Listed below are 10 films that contain iodine. For each, the surface energy and mean nearest-neighbour distance were obtained by calculation with PET-MAD-S 1.6 in UPET.

```
crystal       crystal structure    film  surface energy (J/m²)  mean nearest-neighbour distance (Å)
La3SiI5(010)                P-1   8.7 Å                   0.09                               3.0121
CsTlICl(110)               P4mm   7.0 Å                   0.09                               3.1120
Cs2RbI3(110)             I4/mmm   7.5 Å                   0.10                               3.7196
TlI(110)              CsCl type   8.9 Å                   0.16                               3.6186
KI(110)               CsCl type  15.4 Å                   0.16                               3.6688
CaI2(001)                  Pnnm   9.1 Å                   0.28                               3.0339
Zn2PI(11-20)                R3m   4.0 Å                   0.29                               2.3455
BiSeI(010)                 Pnma   6.3 Å                   0.40                               2.7898
Ca2PI(11-20)               R-3m   4.3 Å                   0.65                               2.8087
Zn2As3I(001)               C2/c  15.4 Å                   0.80                               2.4890
```

A higher surface energy goes, as a rule, with a smaller mean nearest-neighbour distance. Of TlI(110) and La3SiI5(010), it is TlI(110) that has the higher surface energy (0.16 J/m², against 0.09 J/m² for La3SiI5(010)). Its mean nearest-neighbour distance, however, is larger: 3.6186 Å against 3.0121 Å.

Another case of this kind concerns KI(110) and CsTlICl(110). Although the surface energy of KI(110) (0.16 J/m²) is higher than that of CsTlICl(110) (0.09 J/m²), the mean nearest-neighbour distance of KI(110), 3.6688 Å, is larger than the 3.1120 Å found for CsTlICl(110). Of all crystals listed, Cs2RbI3(110) has the largest mean nearest-neighbour distance (3.7196 Å) and Zn2PI(11-20) the smallest (2.3455 Å).